### Table of band gap and formation energy for crystals of space group I-42d

The following table holds calculated values. It gives the band gap and formation energy for 10 crystals of space group I-42d. The calculations used PBEsol in Quantum ESPRESSO. The mean atomic mass is not a result of the calculations. It follows from the formula of each crystal.

```
crystal  band gap (eV)  mean atomic mass (u)  formation energy (eV/atom)
GaAlAs2           1.16                 61.64                     −0.3745
GaAlP2            1.47                 39.66                     −0.4891
GeO2              3.77                 34.88                     −1.6737
AgBO2             1.23                 37.67                     −1.4512
Zr2SiN4           1.29                 38.08                     −1.4554
GaAlN2            2.83                 31.18                     −1.0396
Si2GeN4           3.27                 26.40                     −0.8344
CuGeP2            0.00                 49.53                     −0.0589
ZnSnAs2           0.00                 83.48                     −0.1475
Hf2SiN4           1.51                 63.01                     −1.5360
```

Going down the group in GaAlN2 2.83 eV, GaAlP2 1.47 eV, GaAlAs2 1.16 eV, the band gap decreases step by step. As a rule, a larger band gap goes with a lower formation energy in this table. Si2GeN4 and Zr2SiN4 go against this tendency. The band gap of Si2GeN4 is larger, at 3.27 eV against 1.29 eV. Yet its formation energy is higher, at −0.8344 eV/atom against −1.4554 eV/atom.